The table lists the formation energy, band gap on the k-point mesh and maximum atomic spin moment of 16 crystals of space group C2/c, calculated with PBE+U in VASP. A gap below 0.1 eV counts as zero. The mean atomic mass is simply worked out from the formula, not obtained from the calculations.

\begin{tabular}{lrrrr}
\hline
crystal & formation energy (eV/atom) & mean atomic mass (u) & gap on the k-point mesh (eV) & max. spin moment of an atom (μB) \\
\hline
GdBO3 & -3.50 & 43 & 5.0 & 6.84 \\
Eu2InPd2 & -0.68 & 126 & 0.0 & 6.75 \\
Li3Mn2F7 & -3.04 & 22 & 4.3 & 4.67 \\
Cs2Mn3O4 & -1.77 & 55 & 1.6 & 4.52 \\
LiFe2PbF9 & -2.75 & 38 & 3.3 & 4.42 \\
Li2FeF5 & -2.94 & 21 & 3.9 & 4.42 \\
Cs2Rb2Mn2O5 & -1.67 & 57 & 0.2 & 3.91 \\
MnAsO2F2 & -2.20 & 33 & 0.7 & 3.89 \\
LiTiMnO4 & -2.74 & 25 & 1.5 & 3.83 \\
TiFeO2F2 & -2.97 & 29 & 2.6 & 3.75 \\
Cr2CuF7 & -2.67 & 30 & 0.9 & 2.91 \\
KNaCrO3 & -2.06 & 27 & 1.8 & 2.11 \\
NaNi2AgF7 & -2.22 & 35 & 0.5 & 1.84 \\
BaVP2O8 & -2.95 & 32 & 1.6 & 1.03 \\
NaV2TlO6 & -2.21 & 43 & 2.8 & 0.00 \\
LiV2CuO6 & -2.15 & 27 & 0.7 & 0.00 \\
\hline
\end{tabular}

As a tendency, a larger band gap on the k-point mesh goes with a lower formation energy. A few crystals may depart from it. An exception can be seen in Cs2Mn3O4 and NaNi2AgF7. With a band gap on the k-point mesh of 1.6 eV against 0.5 eV, Cs2Mn3O4 has the larger band gap on the k-point mesh, and still its formation energy is higher: -1.77 eV/atom against -2.22 eV/atom for NaNi2AgF7. The tendency is broken once more by KNaCrO3 and Cr2CuF7. For KNaCrO3 we find a band gap on the k-point mesh of 1.8 eV, and for Cr2CuF7 one of 0.9 eV, so KNaCrO3 has the larger band gap on the k-point mesh. Its formation energy, however, is -2.06 eV/atom and therefore higher than the -2.67 eV/atom found for Cr2CuF7. Averaged over the 3 crystals that contain iron, the band gap on the k-point mesh comes to 3.3 eV, compared with 1.7 eV for the rest.

The calculations say nothing about whether all of these crystals can be made. Some of them have so far only been described on paper.